I ran G0W0@PBE calculations in VASP 6.6.1 for 8 crystals that contain tellurium, and the table below gives the minimum direct gaps that came out of them. I should add that the structures used here had already been relaxed with PBEsol. The column with the mean atomic mass needs no calculation, as it is fixed by the formula.

| crystal | mean atomic mass (u) | minimum direct gap (eV) |
|---|---|---|
| Y2TeO2 (I4/mmm) | 67.48 | 3.4 |
| TiPbTeO2 (P4mm) | 82.93 | 1.6 |
| LiInTe2 (I-42d) | 94.24 | 2.4 |
| LiGaTe2 (I-42d) | 82.97 | 2.8 |
| LiAlTe2 (I-42d) | 72.28 | 3.2 |
| MgZnTeSe (Pmm2) | 74.06 | 2.3 |
| BeTeO4 (I-4) | 33.43 | 5.6 |
| Al2Te3 (Cc) | 87.35 | 2.2 |

The mean atomic mass and the minimum direct gap broadly run against each other here, so that a higher mean atomic mass usually comes with a smaller minimum direct gap. LiInTe2 and TiPbTeO2 go against the trend. With a mean atomic mass of 94.24 u, LiInTe2 lies above TiPbTeO2 at 82.93 u, while its minimum direct gap is larger, at 2.4 eV against 1.6 eV. Take LiAlTe2 3.2 eV, LiGaTe2 2.8 eV, LiInTe2 2.4 eV, where one element moves down its group and the rest stay the same. The minimum direct gap goes down at every step.